The surface energy, minimum direct gap and electron affinity listed here for 12 films with (11-20) faces are calculated values. We obtained them with PBEsol in GPAW.

| crystal | crystal structure | film | surface energy (J/m²) | minimum direct gap (eV) | electron affinity (eV) |
|---|---|---|---|---|---|
| AlGa2As3(11-20) | P3m1 | 6.0 Å | 0.8 | 0.522 | 5.0 |
| Ge3Pb(11-20) | P3m1 | 4.2 Å | 0.6 | 0.599 | 4.3 |
| MgZnO2(11-20) | R-3m | 7.5 Å | 1.9 | 0.924 | 3.8 |
| Mg2ZnS3(11-20) | P-3m1 | 9.1 Å | 0.9 | 0.993 | 4.0 |
| KMgAs(11-20) | P6_3mc | 4.5 Å | 0.4 | 1.032 | 2.0 |
| Na4HgP2(11-20) | R-3m | 5.0 Å | 0.3 | 1.041 | 2.2 |
| GaInSbP(11-20) | P3m1 | 8.4 Å | 0.3 | 1.073 | 3.8 |
| CdPbSe2(11-20) | R-3m | 8.3 Å | 0.4 | 1.385 | 3.9 |
| AlInSbN(11-20) | P3m1 | 3.9 Å | 0.2 | 1.496 | 3.7 |
| In3SbAsP(11-20) | P3m1 | 4.4 Å | 0.4 | 1.629 | 3.6 |
| ZnS(11-20) | P6_3mc | 5.7 Å | 0.5 | 2.688 | 3.5 |
| Y2ScAlO6(11-20) | P-6m2 | 5.3 Å | 1.3 | 3.002 | 1.9 |

The electron affinity ranges from 1.9 eV for Y2ScAlO6(11-20) to 5.0 eV for AlGa2As3(11-20). The minimum direct gap and the electron affinity mostly move in opposite directions: a larger minimum direct gap usually comes with a smaller electron affinity. AlInSbN(11-20) and KMgAs(11-20) go against this tendency. AlInSbN(11-20) has the larger minimum direct gap of the two (1.496 eV against 1.032 eV), yet its electron affinity (3.7 eV) is larger than that of KMgAs(11-20) (2.0 eV).